Cadmium vacancies in crystals that contain sulfur, computed outward shift of the neighbours and maximum shift of a host atom

For 14 cadmium vacancies in crystals that contain sulfur, the outward shift of the neighbours and maximum shift of a host atom were calculated with Stillinger-Weber using LAMMPS 22 Jul 2025. The results are collected in the following table.

```
crystal     crystal structure                                               defect  mean outward shift of neighbours (Å)  max. shift of a host atom (Å)
CdS               zinc blende                         Cd vacancy, cell of 31 atoms                                  0.00                           0.00
Cd4Hg2SeS5               P3m1           Cd vacancy (site 4 of 4), cell of 35 atoms                                  0.01                           0.02
Cd3HgSeS3                P3m1           Cd vacancy (site 1 of 3), cell of 31 atoms                                  0.02                           0.02
Cd5HgSeS5                P3m1           Cd vacancy (site 1 of 5), cell of 35 atoms                                  0.02                           0.02
Cd4SeS3                  Pmm2           Cd vacancy (next to 4 S), cell of 31 atoms                                  0.02                           0.02
ZnCd5Se2S4                 Cm           Cd vacancy (site 4 of 5), cell of 23 atoms                                 -0.03                           0.06
Cd5TeSe2S2              I-4m2           Cd vacancy (next to 4 S), cell of 29 atoms                                  0.07                           0.07
ZnCd5Se5S                  Pm           Cd vacancy (site 5 of 5), cell of 23 atoms                                  0.00                           0.08
ZnCd5Te5S                P3m1           Cd vacancy (site 4 of 5), cell of 35 atoms                                  0.18                           0.24
ZnCd3Te2S2               Cmm2           Cd vacancy (site 1 of 2), cell of 31 atoms                                 -0.12                           0.41
CdZnS2                     Pm           Cd vacancy (site 3 of 3), cell of 23 atoms                                 -0.26                           0.41
Zn2Cd4Se5S               P3m1           Cd vacancy (site 3 of 4), cell of 35 atoms                                 -0.33                           0.45
Cd2TeS                    R3m  Cd vacancy (next to 1 S and 3 Te), cell of 27 atoms                                 -0.29                           0.46
CdHgSeS                   R3m                         Cd vacancy, cell of 27 atoms                                 -0.33                           0.48
```

- A larger maximum shift of a host atom generally goes together with a smaller outward shift of the neighbours in this table.
- The tendency does not hold for the Cd vacancy in ZnCd5Te5S and the Cd vacancy in CdS. Although the maximum shift of a host atom of the Cd vacancy in ZnCd5Te5S is larger (0.24 Å, compared with 0.00 Å), its outward shift of the neighbours of 0.18 Å is larger than the 0.00 Å of the Cd vacancy in CdS.
- The largest maximum shift of a host atom in the table belongs to the Cd vacancy in CdHgSeS, at 0.48 Å. The smallest belongs to the Cd vacancy in CdS, at 0.00 Å.